The table lists band gap and effective hole mass for 7 crystals that contain gallium, calculated with r2SCAN+rVV10 in VASP 6.6.1. Before this step, each structure was relaxed with r2SCAN. Unlike the other columns, mean atomic mass is fixed by the formula.

```
crystal	structure	band gap (eV)	mean atomic mass (u)	hole mass (mₑ)
Sc6Al3Ga2InN12	P-1	1.65	32.21	0.647
ZnGaInTe4	I-4	1.37	108.62	0.240
Sc6Al3GaIn2N12	P-1	1.75	34.09	0.708
Al2Ga6AsP7	P3m1	1.57	47.75	0.340
Al3Ga5N8	P3m1	3.00	33.85	0.804
GaB4N5	R3m	2.74	18.30	0.880
Ga7As6P	R3m	1.05	69.18	0.142
```

Band gap and effective hole mass tend to rise together: where band gap is larger, effective hole mass is usually larger. Al3Ga5N8 and GaB4N5 go against this tendency. Al3Ga5N8 has the larger band gap (3.00 eV against 2.74 eV), yet its effective hole mass is smaller: 0.804 mₑ against 0.880 mₑ. The 4 crystals that contain nitrogen have a mean effective hole mass of 0.760 mₑ. The others average 0.241 mₑ.